Formation energy and band gap across crystals that contain scandium

For 9 crystals that contain scandium, we calculated the formation energy and band gap with PBEsol, using VASP, and collect the results here. Mean atomic mass is set by the formula alone and is not a calculated quantity.

```
crystal      structure  formation energy (eV/atom)  mean atomic mass (u)  band gap (eV)
Sc2Pd2Pb        P4/mbm                       -0.78                101.99          0.000
La3ScN           Pm-3m                       -0.54                 95.14          0.000
ScZrHf3AlN2       P3m1                       -1.09                 90.83          0.000
Sc9In2SnB3       P-3m1                       -0.49                 52.36          0.000
Sc3In5N8         P-42m                       -0.65                 51.31          1.165
YSc2In3N6         Imm2                       -0.89                 50.61          0.485
LuScGe2O7           C2                       -2.70                 43.38          4.033
Sc3InN4          Pm-3m                       -1.48                 38.21          0.360
Sc3AlInN5         I4mm                       -1.40                 34.67          0.273
```

Broadly, a larger band gap goes with a lower mean atomic mass in this set. Compare Sc3In5N8 and Sc3AlInN5: Sc3In5N8 has the larger band gap, 1.165 eV against 0.273 eV, yet its mean atomic mass of 51.31 u is higher than the 34.67 u found for Sc3AlInN5. Band gaps calculated with PBEsol are usually smaller than measured ones.